# Results for crystals of space group P3m1 (band gaps)

What follows are calculated band gaps for 10 crystals of space group P3m1. I did the calculations in SIESTA at the BLYP level. I should mention that the geometries were relaxed beforehand with PBEsol. I added the mean atomic mass for comparison, but it comes straight from the formula rather than from the calculations.

| crystal | band gap (eV) | mean atomic mass (u) |
|---|---|---|
| Al8Sb3As4N | 0.000 | 55.9 |
| CoNiRuSi6 | 0.000 | 43.0 |
| CrMoN2 | 0.000 | 44.0 |
| Al2Ga4As3N3 | 0.000 | 50.0 |
| Al2Sb4As3N3 | 0.000 | 67.3 |
| GaAs2N3 | 0.175 | 43.6 |
| GaIn2N3 | 0.200 | 56.9 |
| HfSi3C4 | 1.004 | 38.8 |
| TiSi3C4 | 1.133 | 22.5 |
| ScAlInN3 | 1.300 | 38.1 |

Where the mean atomic mass is higher, the band gap is mostly smaller. GaIn2N3 and CoNiRuSi6 don't fit the trend. Although GaIn2N3 has the higher mean atomic mass (56.9 u versus 43.0 u), its band gap is larger: 0.200 eV against 0.000 eV. Among the 4 crystals that contain arsenic, the mean band gap is 0.044 eV, compared with 0.606 eV for the remaining ones.

As usual for BLYP, the calculated band gaps are likely smaller than the measured ones.